## Calculated degree of spin polarisation near the Fermi level, Fermi velocity and maximum atomic spin moment of crystals that contain silicon

For 11 crystals that contain silicon, the degree of spin polarisation near the Fermi level, Fermi velocity and maximum atomic spin moment given below were calculated with r2SCAN using VASP 6.6.1. The column for mean atomic mass reflects the formula alone, not the calculations.

| crystal | mean atomic mass (u) | degree of spin polarisation (%) | mean Fermi velocity (×10⁵ m/s) | max. spin moment of an atom (μB) |
|---|---|---|---|---|
| MnPtSi (half-Heusler) | 93 | 3.17 | 6.16 | 3.77 |
| CoMoSi (half-Heusler) | 61 | 85.57 | 1.96 | 0.49 |
| CoNi2Si (Heusler) | 51 | 65.12 | 2.20 | 1.72 |
| Fe3Si (Cu3Au type) | 49 | 1.15 | 4.74 | 2.60 |
| MnFe2Si (Heusler) | 49 | 20.75 | 2.57 | 2.25 |
| Mn2FeSi (Heusler) | 48 | 33.43 | 4.93 | 3.04 |
| ZrVSiC (R3m) | 46 | 3.27 | 3.62 | 0.77 |
| CoSi (Pmmn) | 44 | 21.21 | 4.23 | 0.67 |
| FeSi (rock salt) | 42 | 52.30 | 5.12 | 2.59 |
| FeSi (zinc blende) | 42 | 41.86 | 5.07 | 2.54 |
| CrSi2 (fluorite) | 36 | 3.24 | 7.40 | 3.14 |

Crystals with a higher Fermi velocity generally have a larger maximum atomic spin moment. Although the Fermi velocity of CoSi is higher than that of CoNi2Si (4.23 ×10⁵ m/s against 2.20 ×10⁵ m/s), its maximum atomic spin moment is smaller (0.67 μB against 1.72 μB). CoMoSi has the lowest Fermi velocity (1.96 ×10⁵ m/s), and CrSi2 the highest (7.40 ×10⁵ m/s).